For 8 zinc-doped crystals we collect here the maximum gap near the Fermi level and change in volume per atom, obtained from calculations with PBE+D3(BJ) in the unnamed plane-wave code.

```json
[
  {"crystal": "CuHClF", "crystal structure": "R3m", "defect": "Zn-doped, −1% biaxial strain in the (0001) plane, cell of 32 atoms", "max. gap near the Fermi level (eV)": 0.97, "change in volume (%)": 1.2},
  {"crystal": "Al8Se5S3", "crystal structure": "P3m1", "defect": "Zn-doped, cell of 48 atoms", "max. gap near the Fermi level (eV)": 0.62, "change in volume (%)": -0.7},
  {"crystal": "GaInSe2", "crystal structure": "Pm", "defect": "Zn-doped, cell of 32 atoms", "max. gap near the Fermi level (eV)": 0.28, "change in volume (%)": -0.9},
  {"crystal": "GaS", "crystal structure": "R-3m", "defect": "Zn-doped, +2.4% biaxial strain in the (0001) plane, cell of 28 atoms", "max. gap near the Fermi level (eV)": 0.75, "change in volume (%)": -1.6},
  {"crystal": "InSe", "crystal structure": "P6_3/mmc", "defect": "Zn-doped, cell of 32 atoms", "max. gap near the Fermi level (eV)": 0.20, "change in volume (%)": -1.6},
  {"crystal": "Bi2SeO5", "crystal structure": "Aem2", "defect": "Zn-doped, cell of 32 atoms", "max. gap near the Fermi level (eV)": 2.78, "change in volume (%)": -1.7},
  {"crystal": "Ga3InSe4", "crystal structure": "P3m1", "defect": "Zn-doped, cell of 32 atoms", "max. gap near the Fermi level (eV)": 0.36, "change in volume (%)": -2.0},
  {"crystal": "Ga3InS4", "crystal structure": "P3m1", "defect": "Zn-doped, cell of 32 atoms", "max. gap near the Fermi level (eV)": 1.01, "change in volume (%)": -2.2}
]
```

The maximum gap near the Fermi level is largest for Zn-doped Bi2SeO5 (2.78 eV) and smallest for Zn-doped InSe (0.20 eV). No clear connection between the change in volume per atom and the maximum gap near the Fermi level emerges from these data. A useful split is between the 4 crystals that contain indium and the others. The mean maximum gap near the Fermi level is 0.46 eV for the former and 1.28 eV for the latter.